**Calculated maximum zone-centre phonon frequency without LO shift, mean nearest-neighbour distance and minimum optical phonon frequency of crystals of four elements**

This table gives maximum zone-centre phonon frequency without LO shift, mean nearest-neighbour distance and minimum optical phonon frequency for 18 crystals of four elements. Calculations done in the unnamed plane-wave code at the PBEsol level.

```
crystal              max. phonon at Γ, no LO shift (cm⁻¹)  mean nearest-neighbour distance (Å)  min. optical phonon at Γ (cm⁻¹)
GaAgHg2Te4 (I-42m)                                 191.90                                2.699                            24.80
CaHgBiF (P4/nmm)                                   203.37                                2.711                            19.21
ZnCu2PbSe4 (I-4)                                   206.98                                2.430                            55.71
CaMgZn4As4 (P2/m)                                  231.93                                2.564                            59.59
MgZn2Hg2Te5 (I-4m2)                                277.37                                2.710                            19.04
Ga2In3As2P3 (R3m)                                  333.89                                2.488                            36.56
AlCuAgIr (P3m1)                                    378.53                                2.563                            63.41
Al2In4As5P (P3m1)                                  416.77                                2.519                            29.46
HfTiAsC (P4/mmm)                                   483.92                                2.384                          -146.42
CaPdS2O (Cmcm)                                     514.62                                2.189                          -104.32
ZrHfRuN3 (P3m1)                                    588.08                                2.185                           114.81
HfNbMo2N4 (P3m1)                                   643.65                                2.155                            78.42
Al5GaAs3N3 (P3m1)                                  704.75                                2.066                            42.81
Sr2ZrPbO6 (I4/m)                                   732.22                                2.184                          -107.70
BaSrTi2O6 (Cm)                                     735.28                                2.052                            95.01
ZrHfSn2O6 (R3m)                                    783.59                                2.060                            61.60
CuSiSN (P6_3mc)                                   1261.62                                1.758                          -157.29
CuBC4N4 (P-43m)                                   2265.86                                1.277                            89.27
```

As maximum zone-centre phonon frequency without LO shift goes up, mean nearest-neighbour distance mostly goes down. A few rows do not fit. One case that does not fit: AlCuAgIr against ZnCu2PbSe4. The maximum zone-centre phonon frequency without LO shift of AlCuAgIr is higher (378.53 cm⁻¹ against 206.98 cm⁻¹). Its mean nearest-neighbour distance is larger (2.563 Å against 2.430 Å). 5 crystals contain nitrogen. Their mean maximum zone-centre phonon frequency without LO shift is 1092.79 cm⁻¹. The others average 422.34 cm⁻¹. CuBC4N4 has the highest maximum zone-centre phonon frequency without LO shift in the table, 2265.86 cm⁻¹. GaAgHg2Te4 has the lowest, 191.90 cm⁻¹. A minus sign on a phonon frequency means the frequency is imaginary. In that case the structure is not stable in this form.